# Crystals of space group Pmn2_1: lattice parameter b and Drude plasma energy

The table below covers 8 crystals of space group Pmn2_1. For each one it gives the lattice parameter b and Drude plasma energy as I computed them with PBEsol in VASP.

```
crystal  b (Å)  Drude plasma energy (eV)
CuSnSb    5.11                      6.07
HfTiN     5.14                      3.71
ZrTiN     5.16                      3.70
TiSiN     5.18                      2.67
TiWN      5.20                      4.64
AuSnSb    5.31                      4.85
PtSnSb    5.49                      4.79
NiSnSb    5.49                      4.81
```

Of all the entries, CuSnSb comes out with the highest Drude plasma energy (6.07 eV), while the lowest Drude plasma energy belongs to TiSiN (2.67 eV). In this set, the lattice parameter b and the Drude plasma energy don't seem to be connected in any obvious way. Averaged over the 4 crystals that contain titanium, the Drude plasma energy is 3.68 eV. For the rest it is 5.13 eV.